For each of 15 crystals of four elements, the table gives Young's modulus, formation energy and mean nearest-neighbour distance. Values are results of MACE-MPA-0+D3(BJ) calculations carried out with MACE.

```
crystal              Young's modulus (GPa)  formation energy (eV/atom)  mean nearest-neighbour distance (Å)
InSb3Te3Se3 (Cm)                      38.6                      -0.249                               2.8608
MgZn3CdTe5 (R3m)                      42.4                      -0.446                               2.6846
ZrTi5N4O6 (Cm)                       187.9                      -2.506                               1.9635
AlGaIn3As5 (R3m)                      61.4                      -0.227                               2.5294
BaZr2PbO6 (Amm2)                     181.3                      -3.061                               2.1970
Sr2TiSnO6 (Fm-3m)                    245.0                      -2.936                               2.1347
AlGaIn2Te4 (P3m1)                     30.8                      -0.286                               2.6948
BaLi2Ta2O7 (I4/mmm)                  167.8                      -2.983                               2.0601
MgZn2CdO4 (Pm)                        86.0                      -1.770                               2.0043
Ba2YbSbO6 (Fm-3m)                    138.1                      -2.659                               2.2255
Al3As2PO12 (C2)                       66.4                      -2.389                               1.6663
Sc2ZnSnO6 (P-6m2)                     82.9                      -2.554                               2.0237
Mg5CdTe5Se (Cm)                       33.0                      -0.792                               2.7175
YScAl2O6 (R3)                        225.8                      -3.395                               1.9744
Zn2Cd2Te3Se (Fmm2)                    42.5                      -0.420                               2.5966
```

Sr2TiSnO6 has the highest Young's modulus in this set (245.0 GPa). The lowest value is that of AlGaIn2Te4 (30.8 GPa). Crystals with a higher formation energy tend to have a lower Young's modulus, though not in every case. AlGaIn3As5 and Mg5CdTe5Se do not follow this tendency. AlGaIn3As5 has the higher formation energy (-0.227 eV/atom against -0.792 eV/atom), but its Young's modulus (61.4 GPa) is higher than that of Mg5CdTe5Se (33.0 GPa).